## Calculated volume per atom, density and density of states at the Fermi level of crystals that contain nickel

So far I have finished 7 crystals that contain nickel. The table shows their volume per atom, density and density of states at the Fermi level, all calculated with AM05 in VASP.

| crystal | volume per atom (Å³) | density (g/cm³) | DOS at the Fermi level (states/eV per atom) |
|---|---|---|---|
| NiSi2 (fluorite) | 13.0 | 4.9 | 0.294 |
| ZnGa2Ni (P-3m1) | 15.4 | 7.1 | 0.494 |
| MgInNi2 (Heusler) | 14.2 | 7.5 | 0.568 |
| NiSi2 (I4/mmm) | 12.3 | 5.2 | 0.573 |
| NiCu (WC type) | 10.8 | 9.4 | 0.752 |
| NiCu (R-3m) | 10.7 | 9.5 | 0.780 |
| NiCu (CsCl type) | 10.8 | 9.4 | 1.442 |

- As far as I can see, the density of states at the Fermi level tends to follow the density: where the density is higher, the density of states at the Fermi level is usually higher too.
- The trend fails for ZnGa2Ni and NiSi2 (I4/mmm). ZnGa2Ni leads in density, 7.1 g/cm³ to 5.2 g/cm³, and yet its density of states at the Fermi level of 0.494 states/eV per atom is lower than the 0.573 states/eV per atom of NiSi2 (I4/mmm).
- Averaged over the 3 crystals that contain copper, the density of states at the Fermi level is 0.991 states/eV per atom. For the rest it is 0.482 states/eV per atom.
- NiCu (R-3m) and NiCu (CsCl type) have nearly the same density (9.5 g/cm³ and 9.4 g/cm³), yet their density of states at the Fermi level differs clearly, at 0.780 states/eV per atom against 1.442 states/eV per atom.